## Crystals that contain indium and their bulk modulus and transverse speed of sound

This page gathers bulk modulus and transverse speed of sound for 13 crystals that contain indium. None of these numbers are measured. They come from PBEsol calculations run in the unnamed code.

```
crystal,bulk modulus (GPa),transverse speed of sound (km/s)
AlGa2In3As6 (P3m1),61,2.4
In3Ru2Pb (Pmna),106,2.3
MgInAsSe (R3m),51,2.1
CuInS2 (P-4m2),76,2.3
InCu2BSe4 (I-4),78,2.3
In2TeS2 (Cc),24,1.7
InCuO2 (R-3m),135,2.4
In3AsP2 (Cc),63,2.4
GaIn3As2P2 (Pm),62,2.5
CrIn2TeO8 (Cmmm),180,3.5
In4Te3S3 (P1),22,1.6
CsInS2 (I4/mcm),24,1.7
GaIn2Sb2P (I-4m2),52,2.2
```

On the whole, a higher bulk modulus goes with a higher transverse speed of sound in this table. Expect some exceptions. The tendency does not hold for In3Ru2Pb and GaIn3As2P2. The bulk modulus of In3Ru2Pb is 106 GPa and that of GaIn3As2P2 is 62 GPa, but the transverse speed of sound of In3Ru2Pb (2.3 km/s) is lower than that of GaIn3As2P2 (2.5 km/s). CrIn2TeO8 comes out on top in bulk modulus, at 180 GPa, while In4Te3S3 sits at the bottom with 22 GPa. The 4 crystals that contain sulfur have a mean bulk modulus of 36 GPa. For the others the mean is 88 GPa.